### Distance to the site's neighbours and substitution energy calculated for fluorine-doped crystals

The following table contains calculated values of distance to the site's neighbours and substitution energy for 20 fluorine-doped crystals. The calculations were carried out in VASP 6.6.1 with PBE.

| crystal | crystal structure | defect | mean distance to neighbours (Å) | substitution energy (eV) |
|---|---|---|---|---|
| PbO2 | P4_2/mnm | F-doped, cell of 24 atoms | 2.3787 | −2.320 |
| ZnGaTlO4 | R3m | F-doped, cell of 28 atoms | 2.0421 | −1.065 |
| Ba2LaTaCu2O8 | P4/mmm | F-doped, cell of 28 atoms | 2.1351 | −0.980 |
| Cd2SnO4 | Imma | F-doped, cell of 28 atoms | 2.3830 | −0.969 |
| RhO2 | P4_2/mnm | F-doped, cell of 24 atoms | 2.0871 | −0.643 |
| GaInCdO4 | Imma | F-doped, cell of 28 atoms | 2.3432 | −0.421 |
| LiO2 | Pnnm | F-doped, cell of 24 atoms | 1.5137 | −0.316 |
| TiNbIr2O8 | Cmmm | F-doped, cell of 24 atoms | 2.1284 | −0.296 |
| GeSn3O8 | Pmmm | F-doped, cell of 24 atoms | 2.1921 | −0.287 |
| Mg3Zn2CdO6 | P3m1 | F-doped, cell of 36 atoms | 2.2940 | −0.182 |
| CuBiTeO | P4/nmm | F-doped, cell of 32 atoms | 2.5286 | −0.160 |
| TiO2 | Pbcn | F-doped, cell of 24 atoms | 2.1386 | −0.110 |
| MgZn3O4 | P3m1 | F-doped, cell of 32 atoms | 2.1922 | 0.077 |
| IrO2 | P4_2/mnm | F-doped, cell of 24 atoms | 2.1038 | 0.348 |
| Mg2Zn3O5 | C2/m | F-doped, cell of 30 atoms | 2.2935 | 0.551 |
| Zr3HfO8 | I-42m | F-doped, cell of 24 atoms | 2.2323 | 0.801 |
| LiNbMnO4 | P4_322 | F-doped, cell of 28 atoms | 2.0421 | 0.999 |
| Cu2O | Pn-3m | F-doped, cell of 24 atoms | 2.0443 | 1.085 |
| Sr2ZrHfO6 | I4/m | F-doped, cell of 30 atoms | 2.2402 | 1.388 |
| SiO2 | P3_121 | F-doped, cell of 27 atoms | 2.0952 | 2.927 |

No clear relation between substitution energy and distance to the site's neighbours can be seen in this table. The lowest substitution energy in this set, −2.320 eV, belongs to F-doped PbO2, and the highest substitution energy, 2.927 eV, belongs to F-doped SiO2. All defects considered here are neutral. Their energies refer to atoms exchanged with the pure elements.